### Summary of maximum zone-centre phonon frequency without LO shift, minimum optical phonon frequency and mean nearest-neighbour distance across crystals of space group P4/mmm

The table lists maximum zone-centre phonon frequency without LO shift, minimum optical phonon frequency and mean nearest-neighbour distance for 9 crystals of space group P4/mmm, calculated with SevenNet-l3i5 in SevenNet 0.13.0. The mean atomic mass is not a calculated result. It follows from the formula.

| crystal | max. phonon at Γ, no LO shift (cm⁻¹) | min. optical phonon at Γ (cm⁻¹) | mean atomic mass (u) | mean nearest-neighbour distance (Å) |
|---|---|---|---|---|
| Sc2AlRuO6 | 956 | -307.7 | 31 | 1.9864 |
| BaSr2Hf3O9 | 758 | 19.6 | 66 | 2.2440 |
| La2MnFeO6 | 627 | -68.8 | 48 | 2.1328 |
| Ca3MgO4 | 563 | -90.4 | 26 | 2.2592 |
| LiInO | 395 | 127.0 | 46 | 2.1617 |
| TaAl5CuW | 356 | 61.7 | 70 | 2.6724 |
| Ti2MnCo | 267 | 140.8 | 52 | 2.5739 |
| GaAlSb2 | 172 | 29.6 | 85 | 2.8731 |
| NaSb | 142 | 88.3 | 72 | 3.3039 |

The mean nearest-neighbour distance ranges from 1.9864 Å for Sc2AlRuO6 to 3.3039 Å for NaSb. Where the mean nearest-neighbour distance is larger, the maximum zone-centre phonon frequency without LO shift is lower in most cases. The comparison between BaSr2Hf3O9 and La2MnFeO6 breaks the pattern. The mean nearest-neighbour distance is 2.2440 Å for BaSr2Hf3O9 and 2.1328 Å for La2MnFeO6, but the maximum zone-centre phonon frequency without LO shift of BaSr2Hf3O9, 758 cm⁻¹, is higher than the 627 cm⁻¹ found for La2MnFeO6.

Where the table gives a negative frequency, the mode is imaginary. This form of the structure is thus not stable. Calculations like these leave open whether each crystal can be made. A few have never existed outside of paper.